I calculated the minimum direct gap, mean nearest-neighbour distance and density for 13 crystals of space group P3m1 with PBEsol, using VASP 6.6.1, and put the results in the table below. The mean atomic mass doesn't come out of the calculations at all. It is fixed by the formula.

```
crystal,minimum direct gap (eV),mean nearest-neighbour distance (Å),density (g/cm³),mean atomic mass (u)
MgHgTe2,0.264,2.80,5.857,120
Al4GaInSb6,0.232,2.67,4.712,85
Cd5HgSeS5,0.408,2.54,5.441,83
LuCuAsI,1.149,2.48,7.018,110
Al6SbAs2P3,0.368,2.42,3.222,44
Zn2CdSe2S,1.108,2.41,5.173,72
Cu2ICl,0.456,2.37,5.343,72
Be3HgTe2S2,0.604,2.29,5.421,68
LaInO3,1.589,2.26,7.034,60
LaY2ScO6,3.777,2.24,5.707,46
Si5GeC6,2.989,1.89,3.722,24
ScB2N3,1.276,1.64,3.640,18
GaB2N3,2.156,1.59,4.855,22
```

The minimum direct gap ranges from 0.232 eV for Al4GaInSb6 up to 3.777 eV for LaY2ScO6. Crystals with a larger mean nearest-neighbour distance mostly have a smaller minimum direct gap, though not in every case. It doesn't hold for LuCuAsI and Cu2ICl. With 2.48 Å against 2.37 Å, LuCuAsI has the larger mean nearest-neighbour distance of the two, yet its minimum direct gap (1.149 eV) is larger than that of Cu2ICl (0.456 eV). Compare LaInO3 (mean nearest-neighbour distance 2.26 Å, minimum direct gap 1.589 eV) with LaY2ScO6 (mean nearest-neighbour distance 2.24 Å, minimum direct gap 3.777 eV): close in the first, clearly apart in the second. Split the table by whether the crystals contain mercury: the 3 that do average 0.425 eV in minimum direct gap, the others 1.510 eV.